Listed below are 8 films that contain oxygen with their ionisation energy, minimum direct gap and electron affinity. These are calculated values, obtained with RPBE in SIESTA 5.4.2. The structures were not relaxed in these calculations but had been relaxed with PBE before.

```
crystal,crystal structure,film,ionisation energy (eV),minimum direct gap (eV),electron affinity (eV)
SrZrO3(001),Pnma,5.8 Å,4.863,3.683,1.20
SnSiO4(100),P-42_1m,6.8 Å,7.406,1.902,5.50
ZrSiO4(110),I4_1/amd,4.7 Å,7.579,3.922,3.75
YTaO4(100),P2_1,15.5 Å,6.397,3.035,3.40
Si2N2O(110),Cmc2_1,4.7 Å,6.682,3.516,3.29
Ga2O3(11-20),R-3,10.2 Å,7.443,2.158,5.36
YAlO3(11-20),R-3c,5.3 Å,5.983,4.133,1.86
LiCuO(110),I4/mmm,18.1 Å,3.821,1.688,2.21
```

Crystals with a higher ionisation energy tend, on the whole, to have a larger electron affinity as well. This does not hold for ZrSiO4(110) and SnSiO4(100). The ionisation energy of ZrSiO4(110) is higher, at 7.579 eV against 7.406 eV, but its electron affinity is smaller, at 3.75 eV against 5.50 eV.